Calculated Poisson's ratio and lattice parameter c, crystals of space group R-3m that contain carbon

We calculate Poisson's ratio and lattice parameter c for 7 crystals of space group R-3m that contain carbon with HSE06, running the unnamed code, and list the results below.

```
crystal    Poisson's ratio    c (Å)
ZrTaC2              0.2021  15.8523
Lu2C                0.2360  17.5572
Gd2C                0.2704  18.6445
Y2C                 0.2737  18.2856
MgSn3C4N8           0.3361  14.6741
Ca3MgC4N8           0.3516  14.5282
MgZn3C4N8           0.3670  14.0233
```

We see a general tendency for a higher Poisson's ratio to go with a smaller lattice parameter c. Not every pair follows the pattern. For Gd2C and ZrTaC2, the Poisson's ratios are 0.2704 and 0.2021, so Gd2C has the higher Poisson's ratio, yet the lattice parameters c are 18.6445 Å and 15.8523 Å, and the lattice parameter c of Gd2C is the larger one. For the 3 entries that contain magnesium, the mean Poisson's ratio comes to 0.3516. The other entries give 0.2455. The Poisson's ratio spans from 0.2021 for ZrTaC2 to 0.3670 for MgZn3C4N8.